For this exercise we calculated the static permittivity, density and minimum optical phonon frequency of 16 crystals that contain strontium with PBEsol, using VASP, and collected the results in the table.

\begin{tabular}{lrrrr}
\hline
crystal & structure & static relative permittivity & density (g/cm³) & min. optical phonon at Γ (cm⁻¹) \\
\hline
SrO2 & Cmcm & 7 & 3.86 & 101 \\
Sr2BBrN2 & R-3m & 8 & 3.83 & 53 \\
SrHF & half-Heusler & 8 & 3.72 & 222 \\
SrH2 & fluorite & 9 & 3.05 & 627 \\
NaSrSb & half-Heusler & 10 & 3.56 & 127 \\
SrBiSbO6 & P312 & 10 & 6.21 & 107 \\
BaSr2S3 & P-3m1 & 13 & 3.98 & 75 \\
SrBiIO2 & Cmcm & 14 & 6.71 & 55 \\
SrTiO3 & R-3 & 17 & 4.67 & 135 \\
SrSc2TiO6 & Imm2 & 22 & 4.36 & 104 \\
Sr2MgMoO6 & I4/m & 24 & 5.33 & 28 \\
SrZn2O3 & Immm & 25 & 6.01 & 89 \\
BaSr2O3 & P-3m1 & 29 & 5.51 & 65 \\
Sr2SnO4 & I4/mmm & 30 & 5.73 & 81 \\
SrHfO3 & Cmcm & 37 & 7.76 & -76 \\
Sr2TiGeO6 & Fm-3m & 38 & 5.71 & 44 \\
\hline
\end{tabular}

In most cases, the crystal with the higher static permittivity also has the higher density. The tendency does not hold for Sr2MgMoO6 and SrBiSbO6. The static permittivity of Sr2MgMoO6 is higher, 24 against 10, but its density, 5.33 g/cm³, is lower than that of SrBiSbO6, 6.21 g/cm³. Of the crystals in the table, Sr2TiGeO6 has the highest static permittivity, 38, and SrO2 has the lowest, 7. Split the table into the 11 crystals that contain oxygen and the rest. The mean static permittivity is 23 in the first group and 10 in the second. Look for negative entries in the phonon table. By convention these are imaginary frequencies, and an imaginary frequency tells us that the structure is not stable as given.